## Calculated shear modulus, Grüneisen parameter and entropy at 298 K of crystals of two elements

Listed below are the shear modulus, Grüneisen parameter and entropy at 298 K of 10 crystals of two elements, each of them calculated at the PET-OMAD-S level with UPET.

| crystal | shear modulus (GPa) | Grüneisen parameter at 300 K | entropy at 298 K (J/(K·mol of atoms)) |
|---|---|---|---|
| Bi4S3 (R-3m) | 17.1 | 0.73 | 45.17 |
| BeS (zinc blende) | 62.6 | 0.74 | 15.39 |
| RbCl (rock salt) | 8.4 | 1.56 | 47.92 |
| Na2Te (antifluorite) | 9.5 | 1.58 | 42.62 |
| TiRu (CsCl type) | 103.1 | 1.79 | 26.74 |
| Ni3Ge (Cu3Au type) | 93.2 | 2.14 | 28.92 |
| TaPt (P4/mmm) | 120.8 | 2.15 | 38.33 |
| WB (I4_1/amd) | 180.1 | 2.24 | 21.54 |
| InPd3 (Cu3Au type) | 42.7 | 2.65 | 38.71 |
| CuIr (P4/mmm) | 82.1 | 2.84 | 36.61 |

- Of all the crystals listed, WB shows the highest shear modulus (180.1 GPa), while the lowest shear modulus belongs to RbCl (8.4 GPa).
- The entropy at 298 K and the shear modulus tend to run in opposite directions here: a higher entropy at 298 K usually goes together with a lower shear modulus.
- TaPt runs against this tendency: its entropy at 298 K of 38.33 J/(K·mol of atoms) is higher than that of BeS (15.39 J/(K·mol of atoms)), yet its shear modulus, 120.8 GPa, is higher than the 62.6 GPa found for BeS.
- Although the entropy at 298 K of TaPt (38.33 J/(K·mol of atoms)) is almost identical to that of InPd3 (38.71 J/(K·mol of atoms)), the two differ markedly in shear modulus, with 120.8 GPa against 42.7 GPa.